Results for films with (110) faces, electron affinity, minimum direct gap and ionisation energy

The table below gives the electron affinity, minimum direct gap and ionisation energy of 10 films with (110) faces, all calculated with HSE06@PBE in GPAW. Structure relaxation was done earlier, with r2SCAN.

| crystal | crystal structure | film | electron affinity (eV) | minimum direct gap (eV) | ionisation energy (eV) |
|---|---|---|---|---|---|
| Cs2IBr(110) | P4/mmm | 6.2 Å | 1.268 | 4.612 | 5.880 |
| NaNO2(110) | Imm2 | 14.8 Å | 2.642 | 4.422 | 6.995 |
| Cs2SnCl6(110) | Fm-3m | 11.0 Å | 4.053 | 4.072 | 8.122 |
| ZnS(110) | zinc blende | 7.7 Å | 3.260 | 3.635 | 6.896 |
| CaC2(110) | I4/mmm | 8.1 Å | 2.897 | 3.342 | 5.801 |
| ZnO(110) | P4_2/mnm | 5.9 Å | 4.613 | 3.248 | 7.861 |
| LiInO2(110) | I4_1/amd | 4.6 Å | 3.709 | 2.791 | 6.231 |
| C(110) | diamond | 13.8 Å, H-capped | 0.812 | 2.719 | 3.531 |
| SrMgSe2(110) | P4/mmm | 11.8 Å | 3.080 | 2.015 | 5.095 |
| BaSe(110) | rock salt | 6.9 Å | 2.177 | 1.903 | 4.080 |

Of the crystals in the table, ZnO(110) has the largest electron affinity, 4.613 eV, and C(110) the smallest electron affinity, 0.812 eV. On the whole, the ionisation energy is higher where the electron affinity is larger. Compare LiInO2(110) with NaNO2(110): electron affinity 3.709 eV against 2.642 eV, ionisation energy 6.231 eV against 6.995 eV. The electron affinity of LiInO2(110) is larger, and still its ionisation energy is lower. For the 3 crystals that contain oxygen, the electron affinity averages 3.655 eV. The remaining crystals average 2.507 eV.